# Table of lattice parameters a for crystals of space group P-62m

In VASP, we ran rSCAN calculations on 11 crystals of space group P-62m. The table holds the resulting lattice parameters a. The column with the mean atomic mass was not calculated in the simulations but taken from the formula of each crystal.

| crystal | a (Å) | mean atomic mass (u) |
|---|---|---|
| LuPtSn | 7.400 | 162.9 |
| GaPt2 | 7.334 | 153.3 |
| LaPtSn | 7.688 | 150.9 |
| PtWGe | 6.301 | 150.5 |
| GaIn2 | 8.385 | 99.8 |
| Zr6NiTe2 | 7.703 | 95.7 |
| GaAg2 | 7.775 | 95.2 |
| GaPd2 | 7.078 | 94.2 |
| CaAgGe | 7.077 | 73.5 |
| Ba2H3NO6 | 6.941 | 32.3 |
| Li2Ga | 7.897 | 27.9 |

With 8.385 Å, the lattice parameter a of GaIn2 is the largest in this table. The lattice parameter a of PtWGe, 6.301 Å, is the smallest. No clear connection between the mean atomic mass and the lattice parameter a can be seen in this table. If you split the table into the 5 crystals that contain gallium and the rest, the mean lattice parameter a is 7.694 Å for the first group and 7.185 Å for the second.